# Calculated minimum optical phonon frequency, bulk modulus and elastic constant C11 of crystals that contain molybdenum

For each of 19 crystals that contain molybdenum, the table gives the minimum optical phonon frequency, bulk modulus and elastic constant C11, computed with SevenNet-l3i5 using the SevenNet 0.13.0 code.

```
crystal             min. optical phonon at Γ (cm⁻¹)  bulk modulus (GPa)  C11 (GPa)
Rb4MoS4 (P-43m)                                  18                   8      11.97
CsLiMoO4 (F-43m)                                -75                  32      39.41
Al10WMo (P312)                                   77                 130     169.67
AgMo (WC type)                                   76                 173     244.98
TaNbMo2P4 (P3m1)                                 95                 209     272.78
TiTaMo6 (P4/mmm)                                109                 223     281.72
Ta2WMoP4 (P3m1)                                  83                 222     286.80
TiMoC (R3m)                                     206                 190     287.19
Nb3AlPtMo3 (R3)                                  96                 206     294.14
Ti3Al2Mo3C4 (P3m1)                               49                 189     296.97
WMoC (R3m)                                      122                 240     325.78
Hf3CrMo2N6 (P3m1)                                42                 238     336.22
TaMoN (P3m1)                                     98                 272     354.16
TiNbCo8Mo2 (P3m1)                                51                 233     356.16
NbMoN2 (P-6)                                     73                 320     399.83
TiMoN (I4_1md)                                  119                 224     437.73
VMoN2 (P3m1)                                     92                 305     440.29
Cr2WMoN4 (P3m1)                                  53                 327     475.85
Ta2Mo2CN (I-4m2)                                 97                 225     477.03
```

As a loose trend, the bulk modulus is higher in those crystals whose elastic constant C11 is higher. The comparison of Ti3Al2Mo3C4 with TiTaMo6 goes against the trend. With 296.97 GPa to 281.72 GPa, Ti3Al2Mo3C4 has the higher elastic constant C11, but with 189 GPa to 223 GPa, its bulk modulus is the lower of the two. The phonon frequencies are tabulated below. By convention, imaginary frequencies are given as negative numbers, and any such value indicates that the structure is unstable in this arrangement. Not all of these crystals have necessarily been made, and calculations like these cannot show whether they can be. Some exist only in theory.